## Point defects in crystals that contain iron: change in volume per atom and density of states near the Fermi level

Tabulated are calculated change in volume per atom and density of states near the Fermi level (PBE, GPAW 26.7.0) for 12 point defects in crystals that contain iron.

| crystal | crystal structure | defect | change in volume (%) | DOS within 0.4 eV of the Fermi level (states/eV per atom) |
|---|---|---|---|---|
| CaFe2As2 | I4/mmm | 25% Ru | 2.86 | 0.6 |
| Fe3Re | P6_3/mmc | 25% Ti | 0.98 | 1.2 |
| Fe2Ni3Pt3 | P4mm | 16.7% Cu | 0.63 | 0.9 |
| FeTe2 | Pnnm | S-doped, cell of 24 atoms | -2.08 | 0.3 |
| Fe | bcc | 6.25% Hf | 4.95 | 0.9 |
| Fe2P | P4/nmm | 25% Mn | 2.78 | 1.0 |
| LaFe4P12 | Im-3 | 25% Al | 4.74 | 0.2 |
| FeCoSi4 | R-3m | Zn-doped, cell of 24 atoms | 2.24 | 0.4 |
| Fe3Co | P4/mmm | 25% Pd | 3.22 | 0.7 |
| FeB4 | Pnnm | Mo-doped, cell of 40 atoms | 2.39 | 0.3 |
| Be5Al4Fe2 | C2/m | Li-doped, cell of 33 atoms | 1.26 | 0.4 |
| MnFeNi | P3m1 | 25% Cr | 0.91 | 1.4 |

Across the table, the change in volume per atom gives little indication of the density of states near the Fermi level. Among these crystals, Fe with 6.25% Hf shows the largest change in volume per atom and S-doped FeTe2 the smallest, with 4.95 % and -2.08 %.